### Crystals that contain tin and their Fermi velocity and density of states near the Fermi level

So far, 6 crystals that contain tin have been calculated with LDA (VWN) in FLEUR MaX-R8.1, and their Fermi velocity and density of states near the Fermi level are listed in the table. These results rest on structures relaxed earlier with r2SCAN. Only the mean atomic mass does not come from the calculations, since it follows directly from the formula.

\begin{tabular}{lrrrr}
\hline
crystal & structure & mean atomic mass (u) & mean Fermi velocity (×10⁵ m/s) & DOS within 0.2 eV of the Fermi level (states/eV per atom) \\
\hline
TaSn & zinc blende & 149.83 & 2.713 & 1.23 \\
Ni2AuSn & F-43m & 108.27 & 5.956 & 0.60 \\
Ni2AgSn & F-43m & 85.99 & 5.870 & 0.60 \\
MgAgSn & half-Heusler & 83.63 & 9.769 & 0.36 \\
Ni2CuSn & F-43m & 74.91 & 6.211 & 0.55 \\
SiSn & CsCl type & 73.40 & 14.274 & 0.54 \\
\hline
\end{tabular}

With some exceptions, the crystals whose Fermi velocity is higher show a lower density of states near the Fermi level. For SiSn and MgAgSn, things go the other way: SiSn leads in Fermi velocity with 14.274 ×10⁵ m/s against 9.769 ×10⁵ m/s, but its density of states near the Fermi level is higher, at 0.54 states/eV per atom compared with 0.36 states/eV per atom. At 14.274 ×10⁵ m/s, the Fermi velocity of SiSn is the highest in the set, while TaSn comes lowest with 2.713 ×10⁵ m/s. Going down the group in Ni2CuSn 6.211 ×10⁵ m/s, Ni2AgSn 5.870 ×10⁵ m/s, Ni2AuSn 5.956 ×10⁵ m/s, the Fermi velocity does not change in one direction only.